**Table of band gaps for crystals that contain silicon**

For 15 crystals that contain silicon, the band gaps were calculated with mBJ in VASP and collected in the table below. The crystal structures had been relaxed with LDA before these calculations. The mean atomic mass was worked out from the formula and was not part of the computed results.

```
crystal    structure  band gap (eV)  mean atomic mass (u)
SiGe9             Cm          0.951                 68.18
SiSeS             Pc          2.977                 46.37
HfSi2O6         C222          8.028                 36.74
SiGe5N8          I-4          3.846                 35.95
SnSiO4          Cmmm          4.075                 35.13
ZrSiO4          Cmmm          2.699                 30.55
SiGeO4        I4_1md          5.084                 27.45
Si2GeN4       P2_1/m          5.240                 26.40
Si3GeO8         Immm          5.854                 23.74
TiSi2O6         C222          5.144                 22.23
CaMgSi2O6       C2/c          7.545                 21.65
MgSiO3          C2/c          7.181                 20.08
MgSiO3           R-3          8.387                 20.08
SiO2          rutile          7.107                 20.03
SiO2           Fd-3m          8.945                 20.03
```

At the two ends of the range of band gap stood SiO2 (Fd-3m) with 8.945 eV and SiGe9 with 0.951 eV. In most pairs of crystals, the one with the larger band gap had the lower mean atomic mass. HfSi2O6 and TiSi2O6 did not fit this. The band gap of HfSi2O6 was larger (8.028 eV against 5.144 eV), but its mean atomic mass, 36.74 u, was higher than the 22.23 u of TiSi2O6. Averaged over the 11 crystals that contain oxygen, the band gap was 6.368 eV. For the remaining crystals the mean was 3.253 eV.